### Table of elastic constant C33, transverse speed of sound and volume per atom for crystals that contain mercury

We ran PBEsol calculations in VASP 6.6.1 for 10 crystals that contain mercury and report their elastic constant C33, transverse speed of sound and volume per atom in the following table.

| crystal | structure | C33 (GPa) | transverse speed of sound (km/s) | volume per atom (Å³) |
|---|---|---|---|---|
| Mg2HgO3 | I4/mmm | 177.5 | 2.66 | 11.50 |
| Mg2HgAs2 | P3m1 | 92.6 | 1.79 | 21.47 |
| Cd3Hg3SeS5 | P3m1 | 91.7 | 1.58 | 25.74 |
| Hg3SeS2 | P3m1 | 89.5 | 1.40 | 26.65 |
| MgCdHgSe3 | P3m1 | 76.6 | 1.60 | 27.78 |
| MgHg4Se5 | I-4m2 | 58.2 | 1.41 | 28.42 |
| Cd3HgTeSe3 | P3m1 | 77.2 | 1.49 | 29.84 |
| HgTe | P3_221 | 56.3 | 1.28 | 29.93 |
| Cd2HgTe2Se | I-4m2 | 54.1 | 1.48 | 32.29 |
| HgCdTe2 | P3m1 | 70.9 | 1.40 | 34.48 |

The highest elastic constant C33 belongs to Mg2HgO3, at 177.5 GPa. The lowest belongs to Cd2HgTe2Se, at 54.1 GPa. As a rule, the volume per atom tends to be smaller where the elastic constant C33 is higher. Against the tendency, the volume per atom of HgCdTe2 is larger than that of HgTe (34.48 Å³ against 29.93 Å³), even though HgCdTe2 has the higher elastic constant C33 (70.9 GPa against 56.3 GPa). The 4 crystals that contain tellurium have a mean elastic constant C33 of 64.6 GPa, the others one of 97.7 GPa.